Work function and density of states near the Fermi level for films with (0001) faces, as calculated

Calculations with PBEsol in GPAW give the work function and density of states near the Fermi level for the 8 films with (0001) faces in the table below. We did not relax the structures with the same method: that step had already been done with PBE.

```
crystal       crystal structure                     film  work function (eV)  DOS within 0.2 eV of the Fermi level (states/eV per atom)
Al3Pd2(0001)              P-3m1                   20.9 Å                 4.3                                                      0.237
Al3Cu2(0001)              P-3m1                   10.1 Å                 4.3                                                      0.425
CoCu2(0001)               P-3m1                   12.7 Å                 5.0                                                      0.904
VSi2(0001)               P6_222                   10.6 Å                 4.2                                                      0.909
Ti2Ag(0001)                   –  14 Å, Ag at the surface                 3.9                                                      1.010
Co2Ir(0001)                   –  12 Å, Ir at the surface                 5.5                                                      1.023
Ti2O3(0001)                R-3c                    9.3 Å                 3.2                                                      1.044
Ti(0001)                      –  14 Å, Ti at the surface                 4.5                                                      1.513
```

Of all the crystals in the table, Co2Ir(0001) has the largest work function, 5.5 eV, and Ti2O3(0001) the smallest, 3.2 eV. We find no clear connection between the density of states near the Fermi level and the work function of these crystals. The density of states near the Fermi level hardly differs between Ti2Ag(0001) (1.010 states/eV per atom) and Co2Ir(0001) (1.023 states/eV per atom). Their work functions, however, are quite different, 3.9 eV against 5.5 eV.